**Calculated degree of spin polarisation near the Fermi level and maximum atomic spin moment for crystals of space group P3m1 that contain copper**

Each row is one of 10 crystals of space group P3m1 that contain copper. The columns give the degree of spin polarisation near the Fermi level and maximum atomic spin moment. These are calculated values (PBE, FLEUR MaX-R8.1). We did not relax the structures with the same method. The relaxation was done before, with PBEsol.

```
crystal   degree of spin polarisation (%)  max. spin moment of an atom (μB)
Ni2CuIr3                            14.09                              0.72
In4CoCu3                            43.90                              1.32
CrCuTeSe                            66.75                              2.90
NiCuIr                              11.96                              0.43
AlCoCu                              47.94                              1.09
CoCuPt                              62.36                              1.79
Al4CoCu3                            23.24                              1.05
CoCuAg                              62.13                              1.67
CoNiCu2                             35.22                              1.69
CoNiCu                              66.86                              1.64
```

Crystals with a larger maximum atomic spin moment tend to have a higher degree of spin polarisation near the Fermi level as well. The trend is not strict. For CoCuPt the maximum atomic spin moment is 1.79 μB, for CoNiCu it is 1.64 μB. So CoCuPt has the larger maximum atomic spin moment. But the degree of spin polarisation near the Fermi level of CoCuPt (62.36 %) is lower than that of CoNiCu (66.86 %).

The degree of spin polarisation near the Fermi level spans from 11.96 % for NiCuIr to 66.86 % for CoNiCu. The maximum atomic spin moment of CoCuAg is 1.67 μB. That of CoNiCu2 is 1.69 μB, almost the same. Still, their degree of spin polarisation near the Fermi level values differ clearly: 62.13 % and 35.22 %. The mean degree of spin polarisation near the Fermi level is 32.03 % for the 4 crystals that contain nickel. It is 51.05 % for the remaining crystals.